## Results for crystals that contain iron: Sommerfeld coefficient, quasiparticle mass enhancement and maximum lasting d-shell moment

Below are calculated Sommerfeld coefficient, quasiparticle mass enhancement and maximum lasting d-shell moment for 9 crystals that contain iron. The values come from PBEsol+DMFT calculations run in w2dynamics 1.1.5 on the bands of Quantum ESPRESSO 7.5. Before these calculations, all structures were relaxed with PBEsol. The calculations assume a paramagnet at 600 K.

<table>
<tr><th>crystal</th><th>Sommerfeld coefficient γ (mJ/(K²·mol of atoms))</th><th>mass enhancement</th><th>max. lasting moment of a d shell (μB)</th></tr>
<tr><td>FeSn (CsCl type)</td><td>2.990</td><td>1.93</td><td>0.5</td></tr>
<tr><td>AlFe (CsCl type)</td><td>5.569</td><td>1.71</td><td>0.6</td></tr>
<tr><td>V4Fe7RhSi4 (P-43m)</td><td>6.469</td><td>1.83</td><td>0.7</td></tr>
<tr><td>TaFe3 (Cu3Au type)</td><td>9.098</td><td>2.08</td><td>0.7</td></tr>
<tr><td>FeRh2S4 (C2/m)</td><td>3.055</td><td>1.96</td><td>0.8</td></tr>
<tr><td>FeP (I4/mmm)</td><td>11.158</td><td>2.28</td><td>1.1</td></tr>
<tr><td>Fe5B2 (C2/c)</td><td>10.035</td><td>2.26</td><td>1.2</td></tr>
<tr><td>FeSnPb (Ima2)</td><td>21.166</td><td>4.16</td><td>1.6</td></tr>
<tr><td>InFePb (Ima2)</td><td>15.655</td><td>4.46</td><td>1.8</td></tr>
</table>

The quasiparticle mass enhancement ranges from 1.71 for AlFe to 4.46 for InFePb. A larger quasiparticle mass enhancement mostly goes with a larger maximum lasting d-shell moment. FeSn has a larger quasiparticle mass enhancement than AlFe, 1.93 against 1.71, but a smaller maximum lasting d-shell moment, 0.5 μB against 0.6 μB. This runs against the trend.